I computed gap between filled and empty levels, maximum shift of a host atom and outward shift of the neighbours for 6 point defects in crystals that contain zirconium with PBEsol, using VASP 6.6.1. The results are in the table.

| crystal | crystal structure | defect | gap between filled and empty levels (eV) | max. shift of a host atom (Å) | mean outward shift of neighbours (Å) |
|---|---|---|---|---|---|
| ZrHfTe2Se2 | P2/m | Zr vacancy, cell of 23 atoms | 0.00 | 0.4 | 0.0 |
| ZrTiO4 | P2_1/m | O vacancy (site 1 of 4), cell of 23 atoms | 0.52 | 0.2 | 0.0 |
| ZrO2 | P2_1/c | O vacancy (3-fold site), cell of 23 atoms | 0.53 | 0.1 | 0.0 |
| Zr3GeO8 | I-42m | Ge-on-Zr antisite (8-fold site), cell of 24 atoms | 2.12 | 0.1 | -0.1 |
| Zr2HfTiO8 | I-4 | Ti-on-Zr antisite (8-fold site), cell of 24 atoms | 2.39 | 0.1 | -0.1 |
| Zr3HfO8 | P-4m2 | Hf-on-Zr antisite (site 1 of 2), cell of 48 atoms | 4.10 | 0.0 | 0.0 |

The maximum shift of a host atom ranges from 0.0 Å for the Hf-on-Zr antisite in Zr3HfO8 to 0.4 Å for the Zr vacancy in ZrHfTe2Se2. Crystals with a larger maximum shift of a host atom mostly have a smaller gap between filled and empty levels.